## Computed values of ionisation energy and electron affinity for films with (11-20) faces

Every value in the table below is a calculated one: CP2K 2026.2 was used with PBE to obtain the ionisation energy and electron affinity of 11 films with (11-20) faces. The structures themselves come from an earlier relaxation with PBEsol, not from the method used for the properties.

```json
[
  {"crystal": "ZrSiC2(11-20)", "crystal structure": "P6_3mc", "film": "5.0 Å", "ionisation energy (eV)": 3.74, "electron affinity (eV)": 3.62},
  {"crystal": "GaAlAs2(11-20)", "crystal structure": "R3m", "film": "16.1 Å", "ionisation energy (eV)": 5.13, "electron affinity (eV)": 4.20},
  {"crystal": "CrCdTeS(11-20)", "crystal structure": "P3m1", "film": "3.8 Å", "ionisation energy (eV)": 4.27, "electron affinity (eV)": 4.22},
  {"crystal": "Zn2TeS(11-20)", "crystal structure": "R3m", "film": "6.1 Å", "ionisation energy (eV)": 5.48, "electron affinity (eV)": 3.68},
  {"crystal": "MgZnO2(11-20)", "crystal structure": "R-3m", "film": "4.5 Å", "ionisation energy (eV)": 4.31, "electron affinity (eV)": 4.11},
  {"crystal": "Ga4InSb5(11-20)", "crystal structure": "R3m", "film": "6.6 Å", "ionisation energy (eV)": 4.56, "electron affinity (eV)": 4.53},
  {"crystal": "Ga2CO(11-20)", "crystal structure": "R3m", "film": "4.9 Å", "ionisation energy (eV)": 4.94, "electron affinity (eV)": 4.93},
  {"crystal": "MnCdTeSe(11-20)", "crystal structure": "R3m", "film": "8.7 Å", "ionisation energy (eV)": 4.71, "electron affinity (eV)": 4.15},
  {"crystal": "AlBN2(11-20)", "crystal structure": "P3m1", "film": "5.7 Å", "ionisation energy (eV)": 5.08, "electron affinity (eV)": 2.72},
  {"crystal": "ZnGeN2(11-20)", "crystal structure": "P3m1", "film": "9.5 Å", "ionisation energy (eV)": 5.08, "electron affinity (eV)": 4.97},
  {"crystal": "NaInS2(11-20)", "crystal structure": "R-3m", "film": "5.7 Å", "ionisation energy (eV)": 4.88, "electron affinity (eV)": 3.49}
]
```

If you compare the ionisation energy with the electron affinity crystal by crystal, no clear trend appears. The ionisation energy is highest for Zn2TeS(11-20) (5.48 eV) and lowest for ZrSiC2(11-20) (3.74 eV). A similar electron affinity does not guarantee a similar ionisation energy. ZrSiC2(11-20) has 3.62 eV and Zn2TeS(11-20) has 3.68 eV, yet their ionisation energy values are 3.74 eV and 5.48 eV.